The table below lists the Young's modulus, volume per atom, minimum optical phonon frequency and Poisson's ratio of 12 crystals of space group Immm, all calculated with PET-OMAD-S in UPET.

```
crystal,Young's modulus (GPa),volume per atom (Å³),min. optical phonon at Γ (cm⁻¹),Poisson's ratio
Sc5In2N7,306.9,11.55,93.1,0.23
Ca2CdPd2,67.4,22.00,67.6,0.33
GaBSbAs,70.4,18.05,-289.9,0.36
MgPb2S3,81.2,23.03,-72.4,0.27
Sc2TeS2,79.5,24.13,48.1,0.23
NbW2C3,386.7,10.52,67.0,0.31
NbAl2C3,295.5,10.14,130.6,0.28
Hf2TaC3,422.9,11.73,138.0,0.23
Ba3Se2S,54.6,34.16,65.7,0.27
Zr2Ti2NbN5,342.3,10.59,-40.2,0.28
Mg5Se4S,106.6,19.64,81.3,0.22
Ca2AgPd2,66.6,21.17,64.2,0.34
```

Of the crystals in the table, Hf2TaC3 has the highest Young's modulus, 422.9 GPa, and Ba3Se2S the lowest, 54.6 GPa. If we order the crystals by Young's modulus, the volume per atom mostly falls along the list.

Not every pair follows this. Although Hf2TaC3 has a higher Young's modulus than NbAl2C3 (422.9 GPa against 295.5 GPa), its volume per atom is larger (11.73 Å³ against 10.14 Å³). If we separate the 3 crystals that contain carbon from the rest, the mean Young's modulus is 368.4 GPa for the first group and 130.6 GPa for the second. A word on reading the table: the phonon frequencies shown as negative are imaginary frequencies. They show that this form of the structure is not stable.